**Carbon-doped crystals: calculated change in volume per atom and substitution energy**

Calculated values of the change in volume per atom and substitution energy are reported here for 12 carbon-doped crystals. All calculations were carried out in MACE 0.3.16 at the MACE-MPA-0+D3(BJ) level.

<table>
<tr><th>crystal</th><th>crystal structure</th><th>defect</th><th>change in volume (%)</th><th>substitution energy (eV)</th></tr>
<tr><td>YSc2N3</td><td>P2/m</td><td>C-doped, cell of 24 atoms</td><td>1.201</td><td>3.6</td></tr>
<tr><td>Sc5AlN6</td><td>P2/m</td><td>C-doped, cell of 24 atoms</td><td>1.303</td><td>3.9</td></tr>
<tr><td>YScAl2N4</td><td>R-3m</td><td>C-doped, cell of 32 atoms</td><td>1.147</td><td>3.6</td></tr>
<tr><td>Ge3N4</td><td>P6_3/m</td><td>C-doped, cell of 28 atoms</td><td>0.743</td><td>2.5</td></tr>
<tr><td>Al2GaN3</td><td>I4/mmm</td><td>C-doped, cell of 30 atoms</td><td>1.278</td><td>2.8</td></tr>
<tr><td>Y3AlN4</td><td>R-3m</td><td>C-doped, cell of 32 atoms</td><td>0.884</td><td>3.9</td></tr>
<tr><td>ScAlInN3</td><td>P-3m1</td><td>C-doped, cell of 48 atoms</td><td>0.311</td><td>2.6</td></tr>
<tr><td>Cu2ZnSnSe4</td><td>I-42m</td><td>C-doped, cell of 32 atoms</td><td>-3.890</td><td>3.4</td></tr>
<tr><td>Sc2InN3</td><td>P-3m1</td><td>C-doped, cell of 24 atoms</td><td>0.987</td><td>2.9</td></tr>
<tr><td>Sc5InN6</td><td>P2/m</td><td>C-doped, cell of 24 atoms</td><td>1.311</td><td>3.6</td></tr>
<tr><td>ZnS</td><td>wurtzite</td><td>C-doped, cell of 48 atoms</td><td>-1.271</td><td>5.5</td></tr>
<tr><td>InAlN2</td><td>P3m1</td><td>C-doped, cell of 36 atoms</td><td>0.640</td><td>3.1</td></tr>
</table>

Of all entries, C-doped Sc5InN6 has the largest change in volume per atom, at 1.311 %, while C-doped Cu2ZnSnSe4 has the smallest, at -3.890 %. The substitution energy does not follow the change in volume per atom in any clear way here.